# Table of cadmium vacancies with their maximum shift of a host atom and outward shift of the neighbours

The table lists the maximum shift of a host atom and outward shift of the neighbours of 15 cadmium vacancies, calculated with SevenNet-l3i5 in SevenNet 0.13.0.

```
crystal     crystal structure                                                                                       defect  max. shift of a host atom (Å)  mean outward shift of neighbours (Å)
CdFeO2                   R-3m                                                                 Cd vacancy, cell of 27 atoms                           0.20                                 0.186
MgCdSn2O6                  R3                                                                 Cd vacancy, cell of 39 atoms                           0.15                                 0.060
Lu2CdS4                spinel                                                                 Cd vacancy, cell of 27 atoms                           0.06                                 0.055
ZnCdSn2O6                  R3                                                                 Cd vacancy, cell of 39 atoms                           0.20                                 0.052
MgCd5S6                  P3m1                                                   Cd vacancy (site 3 of 5), cell of 47 atoms                           0.21                                -0.073
MgCdS2                   P3m1                                                                 Cd vacancy, cell of 35 atoms                           0.28                                -0.082
ZnCdSeS                  P3m1                                          Cd vacancy (next to 3 S and 1 Se), cell of 31 atoms                           0.20                                -0.174
CdSe                 wurtzite                                                                 Cd vacancy, cell of 35 atoms                           0.22                                -0.203
BeCd3Se2S2               P3m1                                                  Cd vacancy (next to 4 Se), cell of 31 atoms                           0.34                                -0.239
Zn2BeCdS4                P3m1                                                                 Cd vacancy, cell of 31 atoms                           0.31                                -0.242
MgZnCd4Se6                 Cm                                                   Cd vacancy (site 4 of 4), cell of 35 atoms                           0.33                                -0.247
ZnCd2Te3                 P3m1                                                   Cd vacancy (site 1 of 2), cell of 23 atoms                           0.29                                -0.277
Zn3CdSe2S2               P3m1                                                                 Cd vacancy, cell of 31 atoms                           0.40                                -0.310
Cd3TeS2                  P3m1  Cd vacancy (next to 1 S and 3 Te), −3% biaxial strain in the (0001) plane, cell of 23 atoms                           0.39                                -0.335
ZnCdTe2                   R3m                                                                 Cd vacancy, cell of 27 atoms                           0.37                                -0.347
```

The maximum shift of a host atom ranges from 0.06 Å for the Cd vacancy in Lu2CdS4 to 0.40 Å for the Cd vacancy in Zn3CdSe2S2. Crystals with a larger maximum shift of a host atom mostly have a smaller outward shift of the neighbours. Compare the Cd vacancy in BeCd3Se2S2 with the Cd vacancy in ZnCd2Te3: the maximum shift of a host atom is 0.34 Å for the Cd vacancy in BeCd3Se2S2 and 0.29 Å for the Cd vacancy in ZnCd2Te3, while the outward shift of the neighbours is -0.239 Å and -0.277 Å. So the crystal with the larger maximum shift of a host atom here has the larger outward shift of the neighbours.